The following table contains the Young's modulus and transverse speed of sound of 9 crystals of space group Cm. All values are calculated, using PET-OMat-S in UPET.

| crystal | Young's modulus (GPa) | transverse speed of sound (km/s) |
|---|---|---|
| In4AuSb5 | 23.1 | 1.2 |
| MgZnCd4Te6 | 37.0 | 1.6 |
| AlInB2Sb4 | 72.4 | 2.3 |
| Al2In4As3P3 | 81.0 | 2.7 |
| Al2InB3As6 | 119.7 | 3.2 |
| GaIn2N3 | 172.7 | 3.2 |
| CrPdPt3 | 203.1 | 2.2 |
| CoIr2Ru | 327.4 | 2.8 |
| TaW3Si7Ge | 356.4 | 3.9 |

Crystals with a higher transverse speed of sound tend to have a higher Young's modulus as well. Al2In4As3P3 and CrPdPt3 run against this tendency. Al2In4As3P3 has the higher transverse speed of sound of the two (2.7 km/s against 2.2 km/s), yet its Young's modulus is lower (81.0 GPa against 203.1 GPa). For the 5 entries that contain indium, the Young's modulus averages 93.8 GPa. The remaining entries average 231.0 GPa.